The table below lists the electron affinity, ionisation energy, band gap and mean nearest-neighbour distance of 8 single layers that contain sulfur, calculated with PBE in GPAW.

| crystal | electron affinity (eV) | ionisation energy (eV) | band gap (eV) | mean nearest-neighbour distance (Å) |
|---|---|---|---|---|
| Ge4Se3S | 3.4 | 4.583 | 1.2 | 2.4919 |
| Mo3Se2S4 | 4.1 | 5.692 | 1.6 | 2.4403 |
| CrS2 | 4.9 | 5.864 | 0.9 | 2.2919 |
| Sc2Ge2S5 | 5.0 | 6.084 | 1.0 | 2.6057 |
| Hf4TeSe3S4 | 5.1 | 5.465 | 0.3 | 2.6152 |
| Zr2TiSe3S3 | 5.3 | 5.673 | 0.4 | 2.5248 |
| ZrTiSe2S2 | 5.5 | 5.605 | 0.0 | 2.5206 |
| TiSn3SeS7 | 5.9 | 6.469 | 0.5 | 2.5110 |

The band gap mostly falls as the electron affinity rises. TiSn3SeS7 does not fit this tendency. Its electron affinity is larger than that of Hf4TeSe3S4 (5.9 eV against 5.1 eV), yet its band gap is larger (0.5 eV against 0.3 eV). The band gap ranges from 0.0 eV for ZrTiSe2S2 up to 1.6 eV for Mo3Se2S4. Sc2Ge2S5 and Hf4TeSe3S4 have nearly the same electron affinity (5.0 eV and 5.1 eV) but clearly different band gaps (1.0 eV and 0.3 eV). On average, the band gap comes to 0.3 eV for the 3 crystals that contain titanium and to 1.0 eV for the remaining ones.